# Net spin moments per atom of crystals that contain oxygen: calculated values

The table below lists the net spin moments per atom of 12 crystals that contain oxygen, as they were calculated with PBEsol in VASP. Unlike the other columns, the mean atomic mass was not calculated but taken from the chemical formula.

| crystal | structure | mean atomic mass (u) | net moment per atom (μB) |
|---|---|---|---|
| LuScFe4O8 | C2/m | 40.8 | 1.285 |
| FeO | I4/mmm | 35.9 | 0.000 |
| SmNiO3 | cubic perovskite | 51.4 | 0.941 |
| CoPdTeO | R3m | 77.2 | 0.577 |
| Y2Ru2O7 | Fd-3m | 44.7 | 0.065 |
| KLaRuSnO6 | F-43m | 49.4 | 0.200 |
| ScMnFeBiO6 | R3 | 46.1 | 0.700 |
| CuSnO2 | Imma | 53.6 | 0.075 |
| ZnCo5O8 | F-43m | 34.9 | 0.214 |
| CrCoO4 | Pnma | 29.2 | 0.131 |
| TiNiO3 | R3c | 30.9 | 0.000 |
| Nd2NiO4 | Fmmm | 58.7 | 0.000 |

The values of the mean atomic mass were scattered without a clear pattern when set against the net spin moment per atom. Crystals that contain iron, of which there were 3, had a mean net spin moment per atom of 0.662 μB, compared with 0.245 μB for all others.